### How films with (001) faces compare in density of states near the Fermi level, maximum atomic spin moment and mean nearest-neighbour distance

The table below lists the density of states near the Fermi level, maximum atomic spin moment and mean nearest-neighbour distance of 10 films with (001) faces, all calculated with PBE in GPAW.

```
crystal,crystal structure,film,DOS within 0.2 eV of the Fermi level (states/eV per atom),max. spin moment of an atom (μB),mean nearest-neighbour distance (Å)
CrGeTe2(001),Pnnm,6.1 Å,0.47,3.49,2.818
MnGaGe(001),P4/nmm,11.7 Å,0.50,2.19,2.601
MnP(001),Pnma,11.7 Å,0.55,2.27,2.277
Mn2As(001),P4/nmm,19.0 Å,0.89,3.30,2.465
MnNi2Ge2(001),Cmcm,5.0 Å,1.00,3.29,2.409
Fe5Co2(001),–,"10 Å, Co at the surface",1.00,2.53,2.419
Co2Pd3(001),–,"10 Å, Co at the surface",1.19,2.09,2.595
Co2Ir(001),C2/c,8.3 Å,1.49,1.78,2.514
NiRh2(001),–,"12 Å, Ni at the surface",1.65,0.73,2.590
Ni(001),fcc,3.5 Å,1.72,0.77,2.403
```

Look down the table and a trend appears: crystals whose maximum atomic spin moment is larger usually have a density of states near the Fermi level that is lower. MnNi2Ge2(001) and MnGaGe(001) go against this trend. MnNi2Ge2(001) has the larger maximum atomic spin moment (3.29 μB against 2.19 μB), yet its density of states near the Fermi level is higher, at 1.00 states/eV per atom against 0.50 states/eV per atom. Among the 3 crystals that contain nickel, the mean density of states near the Fermi level is 1.46 states/eV per atom. The remaining crystals average 0.87 states/eV per atom. Ni(001) has the highest density of states near the Fermi level in the table, at 1.72 states/eV per atom, and CrGeTe2(001) the lowest, at 0.47 states/eV per atom.